**Density of states near the Fermi level and maximum atomic spin moment in cobalt-doped crystals**

Calculations with PBEsol, performed in VASP, provide the density of states near the Fermi level and maximum atomic spin moment of 17 cobalt-doped crystals, which are shown in the table.

```
crystal    crystal structure                                                                defect  DOS within 0.4 eV of the Fermi level (states/eV per atom)  max. spin moment of an atom (μB)
FeNiB2                  Amm2                                            Co-doped, cell of 24 atoms                                                      0.461                               0.8
TiAs               NiAs type  Co-doped, −0.8% biaxial strain in the (0001) plane, cell of 36 atoms                                                      0.767                               0.8
Al2Ni3                P4/mmm                                            Co-doped, cell of 40 atoms                                                      0.670                               1.0
Cu                       hcp                                            Co-doped, cell of 36 atoms                                                      0.368                               1.0
KFe2As2               I4/mmm                                            Co-doped, cell of 25 atoms                                                      0.757                               1.2
Al2Cu3Pt5               C2/m                                            Co-doped, cell of 30 atoms                                                      0.540                               1.6
CuAu3                 P4/mmm                                            Co-doped, cell of 32 atoms                                                      0.389                               1.6
CrIr3             Cu3Au type                                            Co-doped, cell of 32 atoms                                                      0.790                               1.7
Fe3C                    Pnma                                            Co-doped, cell of 32 atoms                                                      0.960                               1.9
Fe                       bcc                                            Co-doped, cell of 32 atoms                                                      0.922                               2.2
MnAl                  P4/mmm                                            Co-doped, cell of 32 atoms                                                      0.630                               2.3
GaFe3             Cu3Au type                                            Co-doped, cell of 32 atoms                                                      0.688                               2.3
Fe3Ni13                P-6m2                                            Co-doped, cell of 48 atoms                                                      1.040                               2.8
MnFeNi5Pt               Immm                                            Co-doped, cell of 32 atoms                                                      0.890                               3.2
FePt3                 P4/mmm                                            Co-doped, cell of 32 atoms                                                      0.948                               3.2
Fe3O4                  Fd-3m                                            Co-doped, cell of 28 atoms                                                      0.605                               3.4
Ti2MnFeO6                 R3                                            Co-doped, cell of 40 atoms                                                      0.372                               3.8
```

Averaged over the 3 crystals that contain manganese, the maximum atomic spin moment is 3.1 μB. For the remaining crystals the mean is 1.8 μB. No clear connection between the maximum atomic spin moment and the density of states near the Fermi level can be seen among these crystals.